# Maximum atomic spin moment and substitution energy, point defects in crystals that contain palladium

For 6 point defects in crystals that contain palladium, maximum atomic spin moment and substitution energy as calculated with PBEsol using the unnamed code.

\begin{tabular}{lrrrr}
\hline
crystal & crystal structure & defect & max. spin moment of an atom (μB) & substitution energy (eV) \\
\hline
CoPdO2 & R-3m & Fe-doped, cell of 28 atoms & 2.9 & 0.0 \\
Fe2CoPd & P4/mmm & Al-doped, cell of 32 atoms & 2.8 & -1.5 \\
MnPd2 & Pnma & Cr-doped, cell of 24 atoms & 3.8 & 0.6 \\
BaLa2PdO5 & P4/mbm & Fe-doped, cell of 36 atoms & 3.3 & -0.2 \\
KPd2O3 & R-3m & Sr-doped, cell of 48 atoms & 0.2 & -1.7 \\
FeNi4Pd2Pt & P4mm & Ir-doped, cell of 32 atoms & 2.9 & 0.7 \\
\hline
\end{tabular}

Substitution energy is highest for Ir-doped FeNi4Pd2Pt (0.7 eV) and lowest for Sr-doped KPd2O3 (-1.7 eV). Where substitution energy is higher, maximum atomic spin moment is mostly larger as well. Against the trend, Ir-doped FeNi4Pd2Pt has a higher substitution energy than Fe-doped BaLa2PdO5, 0.7 eV against -0.2 eV, while its maximum atomic spin moment of 2.9 μB is smaller than the 3.3 μB of Fe-doped BaLa2PdO5. The defects are neutral, and their energies refer to atoms exchanged with the pure elements.